## Data brief: maximum gap near the Fermi level, maximum shift of a host atom and outward shift of the neighbours of point defects in crystals that contain molybdenum

This brief records the maximum gap near the Fermi level, maximum shift of a host atom and outward shift of the neighbours calculated for 12 point defects in crystals that contain molybdenum. All values came from GFN1-xTB calculations run in tblite 0.8.0.

| crystal | crystal structure | defect | max. gap near the Fermi level (eV) | max. shift of a host atom (Å) | mean outward shift of neighbours (Å) |
|---|---|---|---|---|---|
| W3MoSe7S | P3m1 | Se vacancy (site 7 of 7), cell of 35 atoms | 0.516 | 0.186 | −0.149 |
| MoSeS | – | S vacancy, sheet, cell of 35 atoms | 0.867 | 0.220 | −0.099 |
| W2MoSeS5 | – | S vacancy (site 3 of 5), sheet, cell of 26 atoms | 1.131 | 0.168 | −0.090 |
| W2MoSe2S4 | Cm | S vacancy (site 1 of 4), cell of 26 atoms | 0.889 | 0.136 | −0.081 |
| W3MoS8 | P-6m2 | S vacancy (site 3 of 4), cell of 47 atoms | 0.224 | 0.075 | −0.063 |
| WMoSe2S2 | P-6m2 | S vacancy, −1.5% biaxial strain in the (0001) plane, cell of 23 atoms | 0.291 | 0.077 | −0.052 |
| MoS2 | – | S-on-Mo antisite, sheet, cell of 36 atoms | 0.880 | 0.093 | −0.041 |
| WMoSe3S | P3m1 | W-on-Mo antisite, cell of 24 atoms | 0.951 | 0.043 | −0.038 |
| W3MoSe2S6 | Cm | S-on-Se antisite (next to 3 W), cell of 36 atoms | 1.463 | 0.026 | −0.003 |
| W2Mo2SeS7 | Cm | Se-on-W antisite (next to 6 S), cell of 24 atoms | 0.564 | 0.122 | 0.021 |
| WMoSe4 | P-6m2 | Mo-on-W antisite, +3% biaxial strain in the (0001) plane, cell of 24 atoms | 0.944 | 0.033 | 0.033 |
| W2Mo2Se3S5 | Pm | Mo-on-W antisite (next to 4 S and 2 Se), cell of 24 atoms | 1.244 | 0.040 | 0.033 |

The S vacancy in MoSeS had the largest maximum shift of a host atom, at 0.220 Å, and the S-on-Se antisite in W3MoSe2S6 the smallest, at 0.026 Å. Where the outward shift of the neighbours was larger, the maximum shift of a host atom was usually smaller. Against this, the Se-on-W antisite in W2Mo2SeS7 had a larger outward shift of the neighbours than the S vacancy in W3MoS8 (0.021 Å and −0.063 Å), while its maximum shift of a host atom was larger (0.122 Å and 0.075 Å).